**Indium-doped crystals: distance to the site's neighbours, maximum gap near the Fermi level and change in volume per atom**

We calculated the distance to the site's neighbours, maximum gap near the Fermi level and change in volume per atom for 10 indium-doped crystals using r2SCAN in VASP 6.6.1, and the results are gathered in the table.

```
crystal     crystal structure                      defect  mean distance to neighbours (Å)  max. gap near the Fermi level (eV)  change in volume (%)
Mg3Zn2CdO6               P3m1  In-doped, cell of 36 atoms                             2.11                               0.760                   2.4
CdTe              zinc blende  In-doped, cell of 32 atoms                             2.96                               0.954                   1.3
GeSnTeS                   R3m  In-doped, cell of 28 atoms                             2.78                               0.446                   0.1
ZnS               zinc blende  In-doped, cell of 32 atoms                             2.62                               2.049                   3.1
Si                   P6_3/mmc  In-doped, cell of 36 atoms                             2.53                               0.474                   1.5
Al2CdSnO6               P-3m1  In-doped, cell of 40 atoms                             2.16                               0.241                  -3.9
GeCS4                     I-4  In-doped, cell of 30 atoms                             2.48                               2.096                   1.8
KAlSiO4                  P6_3  In-doped, cell of 42 atoms                             2.01                               4.589                   4.8
ZnSiO3                    R3m  In-doped, cell of 35 atoms                             2.17                               2.637                   2.8
ZnCd3Se4                P-43m  In-doped, cell of 32 atoms                             2.67                               0.985                   2.6
```

The change in volume per atom spans a range from -3.9 % for In-doped Al2CdSnO6 up to 4.8 % for In-doped KAlSiO4, which mark the smallest and largest values in the set. Looking down the table, you will see that a larger maximum gap near the Fermi level mostly comes with a larger change in volume per atom, although not in every case. In-doped ZnCd3Se4 runs against this trend. Its change in volume per atom is larger than that of In-doped GeCS4 (2.6 % against 1.8 %), yet its maximum gap near the Fermi level is smaller (0.985 eV against 2.096 eV). The 3 crystals that contain silicon have a mean change in volume per atom of 3.0 %. The others average 1.1 %.